Quantum ESPRESSO 7.5 was used with PBEsol to calculate the density of states near the Fermi level and defect formation energy of 12 point defects in crystals that contain zirconium. The table gives the results.

<table>
<tr><th>crystal</th><th>crystal structure</th><th>defect</th><th>DOS within 0.4 eV of the Fermi level (states/eV per atom)</th><th>defect formation energy (eV)</th></tr>
<tr><td>Zr6CN5</td><td>Cmmm</td><td>C-on-N antisite (site 2 of 3), cell of 24 atoms</td><td>0.266</td><td>1.8</td></tr>
<tr><td>ZrNbCN</td><td>R3m</td><td>C vacancy, cell of 27 atoms</td><td>0.365</td><td>1.4</td></tr>
<tr><td>Zr4C3N</td><td>Pm-3m</td><td>N-on-C antisite, cell of 32 atoms</td><td>0.218</td><td>-2.2</td></tr>
<tr><td>Zr2CS</td><td>P6_3/mmc</td><td>C-on-S antisite, cell of 32 atoms</td><td>0.234</td><td>3.9</td></tr>
<tr><td>Zr3W2Si3</td><td>P6_3/mcm</td><td>W-on-Zr antisite, cell of 32 atoms</td><td>0.580</td><td>1.9</td></tr>
<tr><td>Zr3Hf3Al2N2</td><td>Amm2</td><td>Hf-on-Zr antisite (14-fold site), cell of 30 atoms</td><td>0.531</td><td>0.1</td></tr>
<tr><td>ZrTiSi4</td><td>Amm2</td><td>Zr interstitial, cell of 31 atoms</td><td>0.415</td><td>5.2</td></tr>
<tr><td>SrZrAs2</td><td>R-3m</td><td>Sr vacancy, cell of 27 atoms</td><td>0.287</td><td>4.1</td></tr>
<tr><td>ZrTaC2</td><td>R-3m</td><td>Zr-on-Ta antisite, cell of 28 atoms</td><td>0.266</td><td>-0.4</td></tr>
<tr><td>ZrHfTiN3</td><td>P2/m</td><td>Hf-on-Zr antisite, cell of 24 atoms</td><td>0.340</td><td>0.0</td></tr>
<tr><td>ZrWN2</td><td>P-6m2</td><td>N vacancy (next to 3 W and 2 Zr), cell of 31 atoms</td><td>0.411</td><td>1.7</td></tr>
<tr><td>Zr2HfN3</td><td>I4/mmm</td><td>N vacancy (next to 1 Hf and 5 Zr), cell of 29 atoms</td><td>0.331</td><td>3.5</td></tr>
</table>

Here the defect formation energy does not follow the density of states near the Fermi level in any clear pattern. The density of states near the Fermi level is highest for the W-on-Zr antisite in Zr3W2Si3 and lowest for the N-on-C antisite in Zr4C3N. The values are 0.580 states/eV per atom and 0.218 states/eV per atom. Compare the Zr interstitial in ZrTiSi4 and the N vacancy in ZrWN2. Their density of states near the Fermi level is close, at 0.415 states/eV per atom and 0.411 states/eV per atom. Their defect formation energy is far apart, at 5.2 eV and 1.7 eV. Of the crystals listed, 5 contain carbon. Their density of states near the Fermi level averages 0.270 states/eV per atom, against 0.414 states/eV per atom for the others.